Calculated mean nearest-neighbour distance and longitudinal speed of sound are given for 8 crystals that contain zirconium. The calculations used PET-OMat-S+D3(BJ) and were run in UPET 0.3.1. The mean atomic mass is not a calculated quantity. It follows directly from the chemical formula.

| crystal | mean nearest-neighbour distance (Å) | longitudinal speed of sound (km/s) | mean atomic mass (u) |
|---|---|---|---|
| Cs4ZrHfBr12 (R-3m) | 2.900 | 2.18 | 98 |
| ZrPtSi (half-Heusler) | 2.627 | 5.14 | 105 |
| ZrTiCo2Bi2 (P-4m2) | 2.617 | 4.71 | 112 |
| Zr3HfSi4S4 (I4mm) | 2.583 | 6.79 | 58 |
| ZrHfSi2S2 (Imma) | 2.577 | 6.40 | 65 |
| ZrHf3Si4S4 (I4mm) | 2.575 | 6.12 | 72 |
| MgZrN2 (R-3m) | 2.229 | 8.26 | 36 |
| Li2ZrSO6 (R3) | 1.774 | 8.31 | 23 |

In general, the longitudinal speed of sound is lower where the mean atomic mass is higher. The relation is a tendency, not a rule. A counterexample is ZrPtSi against Cs4ZrHfBr12: its mean atomic mass is higher (105 u against 98 u), but its longitudinal speed of sound of 5.14 km/s is higher than the 2.18 km/s of Cs4ZrHfBr12. Splitting the table by whether the crystals contain sulfur gives mean longitudinal speeds of sound of 6.91 km/s for those 4 crystals and 5.07 km/s for the others.